Below are the maximum atomic spin moments of 11 crystals that contain manganese. None of these numbers are measured. They come from r2SCAN+rVV10 calculations done in VASP. The atomic positions and cell shapes were taken from a prior rev-vdW-DF2 relaxation. The average atomic mass is just a consequence of the composition, so it is not an output of the calculations.

```
crystal	structure	max. spin moment of an atom (μB)	mean atomic mass (u)
MnSnN2	P3m1	2.98	50.42
MnPTe3	R-3	3.44	93.74
MnPb2N2	I4/mmm	3.56	99.47
MnOF	Pnma	3.79	29.98
MnAsO3	I4mm	4.19	35.57
Mn2As3P2Cl3	P31m	4.22	50.29
MnNiP2S6	C2	4.32	36.79
MnSnP2S6	C2	4.37	42.80
MnZnPBr	R3m	4.41	57.80
MnSeO4	Pnma	4.52	32.98
MnCdCl4	P2/m	4.53	51.52
```

I could not see any consistent connection between the maximum atomic spin moments and the mean atomic masses in this set. The maximum atomic spin moment is largest for MnCdCl4, with 4.53 μB, and smallest for MnSnN2, with 2.98 μB.